### Results for crystals of space group I4/m, elastic constant C12 and elastic constant C13

All 11 crystals of space group I4/m in the table were run through UPET with PET-OMAD-S to obtain their elastic constant C12 and elastic constant C13.

```
crystal	C12 (GPa)	C13 (GPa)
ZrHf4N5	149.7	105.7
Ta4WC5	204.3	144.5
Mg4Sc	21.9	31.8
Sr2MgWSe6	41.9	45.0
Sr2MgWS6	44.1	51.8
Sc4InN5	111.9	113.4
Li4SnO4	46.4	48.9
Mg5TeS4	37.2	33.4
Sn4S5	27.6	30.8
HfNb4N5	158.4	131.3
Ni4W	172.3	201.8
```

Ni4W has the highest elastic constant C13 of the set, 201.8 GPa, while the lowest elastic constant C13 is that of Sn4S5, 30.8 GPa. Sorting by elastic constant C13 roughly sorts by elastic constant C12 as well, with a higher elastic constant C13 usually meaning a higher elastic constant C12.

Not every pair follows the tendency. The elastic constant C13 of Mg4Sc is higher than that of Sn4S5 (31.8 GPa versus 30.8 GPa), while its elastic constant C12 of 21.9 GPa is lower than the 27.6 GPa of Sn4S5. The 4 crystals that contain magnesium have a mean elastic constant C13 of 40.5 GPa, against 110.9 GPa for the rest.